Here we give the volume per atom and formation energy of 8 crystals that contain aluminium. The values come from MACE-MPA-0 calculations in MACE. Note one point about the mean atomic mass. It is taken from the formula, not calculated.

| crystal | structure | volume per atom (Å³) | mean atomic mass (u) | formation energy (eV/atom) |
|---|---|---|---|---|
| Al4CuPt3 | R3 | 14.42 | 94.6 | -0.8716 |
| Mn2AlAu | P4/mmm | 14.84 | 83.5 | -0.0934 |
| Al4Ag3 | C2/m | 16.75 | 61.6 | -0.0522 |
| AlAg | P3m1 | 16.89 | 67.4 | -0.0422 |
| AlGaSiO | P3m1 | 18.54 | 35.2 | -0.6274 |
| Al2GaP3 | Cm | 20.89 | 36.1 | -0.5587 |
| Al4GaAs4P | R3m | 22.89 | 50.8 | -0.4738 |
| AlCu2AgTe4 | I-42m | 28.57 | 96.5 | -0.2079 |

AlCu2AgTe4 has the largest volume per atom in the table, 28.57 Å³. Al4CuPt3 has the smallest, 14.42 Å³. For these crystals, the mean atomic mass and the volume per atom do not seem to be related.